## Values of surface energy, band gap and electron affinity for films with (100) faces that contain oxygen

In the following table, 15 films with (100) faces that contain oxygen are compared by their surface energy, band gap and electron affinity, as calculated with PBEsol in GPAW 26.7.0.

| crystal | crystal structure | film | surface energy (J/m²) | band gap (eV) | electron affinity (eV) |
|---|---|---|---|---|---|
| AlIn2Cu3O6(100) | C2/m | 14.1 Å | 1.80 | 0.171 | 5.54 |
| SiGeO4(100) | C2/m | 13.1 Å | 1.89 | 0.380 | 6.03 |
| GeSnO4(100) | Cmmm | 6.5 Å | 1.03 | 1.165 | 7.02 |
| MgPbO2(100) | P4/nmm | 4.0 Å | 0.70 | 1.869 | 2.94 |
| ScInO3(100) | C2/m | 11.5 Å | 1.01 | 2.057 | 4.14 |
| NbPO5(100) | P4/nmm | 16.1 Å | 1.23 | 2.383 | 5.27 |
| SiO2(100) | P4_32_12 | 12.6 Å | 1.98 | 2.643 | 3.92 |
| Sr2HfSnO6(100) | I4/m | 11.4 Å | 1.29 | 2.747 | 3.38 |
| YNbO4(100) | P2_1 | 5.1 Å | 0.98 | 2.775 | 4.01 |
| YTaO4(100) | P2_1 | 15.3 Å | 1.24 | 2.881 | 3.95 |
| CdSO4(100) | Pmn2_1 | 13.0 Å | 0.39 | 2.975 | 4.69 |
| Ba2CaB2O6(100) | C2/m | 12.6 Å | 0.88 | 3.118 | 0.92 |
| ScNbO4(100) | Pmn2_1 | 5.1 Å | 0.94 | 3.161 | 3.51 |
| ZrHfO4(100) | Pmmn | 3.6 Å | 1.00 | 3.609 | 2.52 |
| NbAlO4(100) | C2/m | 5.8 Å | 0.70 | 3.659 | 3.91 |

The largest electron affinity belongs to GeSnO4(100) (7.02 eV), the smallest to Ba2CaB2O6(100) (0.92 eV). As a rule, though with some exceptions, the electron affinity is smaller for crystals whose band gap is larger. The tendency does not hold for CdSO4(100) and MgPbO2(100): CdSO4(100) has the larger band gap of the two, 2.975 eV against 1.869 eV, but its electron affinity, 4.69 eV, is larger than that of MgPbO2(100), 2.94 eV.